Calculated volume per atom and Debye temperature of crystals that contain sodium

Using PET-OMAD-S as implemented in UPET 0.3.1, the volume per atom and Debye temperature of 17 crystals that contain sodium were calculated. The results are shown below.

```
crystal,volume per atom (Å³),elastic Debye temperature (K)
Na2Nb3TeS6 (P-62m),20.36,260.61
NaGaSnS4 (I-4),25.65,173.58
NaBi2 (cubic Laves),33.13,110.04
NaRhO2 (R-3m),10.74,499.37
Na2ZrMoO6 (R3),12.12,507.98
Na3LiTe2 (Pn-3m),29.72,177.55
Na3PSe4 (I-43m),23.63,167.77
NaLiGe2 (C2),20.14,225.01
Rb2NaRhF6 (Fm-3m),15.28,302.12
Na3PSe3 (P2_13),24.27,204.28
NaLiS (P4/nmm),17.25,455.95
K3NaIn4Te8 (P422),32.45,145.14
Na2PdC2 (P-3m1),18.02,329.12
Na4H3I (Pm-3m),22.37,278.10
NaSb2 (cubic Laves),29.20,165.32
RbNa3Br4 (Pm-3m),30.87,185.40
NaLi4Ag3S4 (P-43m),17.58,266.49
```

The volume per atom and the Debye temperature tend to move in opposite directions: a larger volume per atom usually comes with a lower Debye temperature. RbNa3Br4 goes against this trend. Its volume per atom is larger than that of Na3PSe4, 30.87 Å³ against 23.63 Å³. Yet its Debye temperature is higher, 185.40 K against 167.77 K. Na4H3I and NaLiGe2 form a further exception. The volume per atom of Na4H3I is larger (22.37 Å³ versus 20.14 Å³), while its Debye temperature (278.10 K) is higher than that of NaLiGe2 (225.01 K). The Debye temperature is highest for Na2ZrMoO6 and lowest for NaBi2, with values of 507.98 K and 110.04 K.